Each of the 12 crystals of three elements in the table has been treated with r2SCAN in the unnamed code, and the effective electron mass, volume per atom and formation energy given there are the results of these calculations.

| crystal | structure | electron mass (mₑ) | volume per atom (Å³) | formation energy (eV/atom) |
|---|---|---|---|---|
| YAlN2 | P3m1 | 0.323 | 14.16 | -1.43 |
| CuAsS2 | Pnma | 0.424 | 19.51 | -0.24 |
| MgSb2O6 | C2/m | 0.316 | 12.33 | -1.74 |
| CsNaSe | half-Heusler | 0.321 | 40.57 | -1.08 |
| WMoO6 | P42_12 | 0.248 | 13.57 | -2.18 |
| LuScO3 | I4/mcm | 0.384 | 12.08 | -3.55 |
| Sn2CO6 | C222 | 0.425 | 16.37 | -1.15 |
| InAgS2 | I4/mcm | 0.136 | 21.14 | -0.39 |
| GeSn4Te5 | I4 | 0.187 | 31.66 | -0.21 |
| TiSiO4 | P2 | 1.792 | 16.29 | -3.07 |
| Zn2TeSe | Cm | 0.119 | 25.54 | -0.69 |
| In3AsP2 | P-4m2 | 0.049 | 26.64 | -0.38 |

The table shows a general tendency for the formation energy to rise with the volume per atom, even if individual crystals depart from it. A comparison of CsNaSe with CuAsS2 runs the other way. With 40.57 Å³ against 19.51 Å³, the volume per atom of CsNaSe is larger, while its formation energy, -1.08 eV/atom against -0.24 eV/atom, is lower. The crystals Sn2CO6 and TiSiO4 have nearly the same volume per atom (16.37 Å³ and 16.29 Å³), yet they differ clearly in formation energy, with -1.15 eV/atom and -3.07 eV/atom.